Calculated maximum shift of a host atom, outward shift of the neighbours and defect formation energy of point defects in crystals that contain carbon

Listed below are the maximum shift of a host atom, outward shift of the neighbours and defect formation energy of 14 point defects in crystals that contain carbon. All values were calculated with PET-MAD-S 1.6 in UPET.

| crystal | crystal structure | defect | max. shift of a host atom (Å) | mean outward shift of neighbours (Å) | defect formation energy (eV) |
|---|---|---|---|---|---|
| ZrHfC2 | R-3m | Zr-on-Hf antisite, cell of 28 atoms | 0.0 | 0.012 | 0.1 |
| Hf3NbC4 | R-3m | Hf vacancy (site 2 of 2), cell of 31 atoms | 0.1 | 0.058 | 9.0 |
| ZrHf4C5 | R-3m | C vacancy (site 3 of 3), cell of 29 atoms | 0.1 | 0.125 | 1.3 |
| Hf2CN | P-3m1 | C vacancy, cell of 35 atoms | 0.1 | 0.076 | 1.7 |
| ZrHf2TiC2N2 | P4/mmm | Hf vacancy, cell of 31 atoms | 0.1 | 0.048 | 6.4 |
| Hf2TiCN2 | Imm2 | C-on-N antisite (site 2 of 2), cell of 30 atoms | 0.0 | -0.024 | 1.6 |
| Si2Ge5C5 | Pm | Si vacancy (3-fold site), cell of 23 atoms | 2.0 | 0.000 | 1.0 |
| Si4C | R3m | Si vacancy (site 8 of 8), cell of 29 atoms | 0.5 | -0.403 | 1.6 |
| Hf2Ta3C5 | Immm | Ta vacancy (site 2 of 2), cell of 29 atoms | 0.1 | 0.040 | 5.3 |
| TaSiC2 | R3m | C-on-Si antisite, cell of 28 atoms | 0.3 | -0.222 | 4.8 |
| Ti2NbAlC2 | P3m1 | Nb-on-Ti antisite (site 4 of 4), cell of 48 atoms | 0.0 | 0.023 | 0.6 |
| Hf2NbC3 | I4/mmm | Hf vacancy, cell of 29 atoms | 0.1 | 0.053 | 7.7 |
| Ti2CN | P4/mmm | Ti vacancy (next to 4 C and 2 N), cell of 31 atoms | 0.1 | 0.035 | 6.6 |
| Si3Pb2C5 | C2 | C vacancy (site 3 of 3), cell of 29 atoms | 0.3 | 0.252 | 0.4 |

Of all entries, the Hf vacancy in Hf3NbC4 has the highest defect formation energy and the Zr-on-Hf antisite in ZrHfC2 the lowest defect formation energy, with 9.0 eV and 0.1 eV. The defect formation energy and the outward shift of the neighbours show no clear relation in this table. For the 3 crystals that contain niobium, the mean defect formation energy is 5.8 eV, compared with 2.8 eV for the rest. Energies are reported for neutral defects, taking the pure elements as the source and sink of atoms.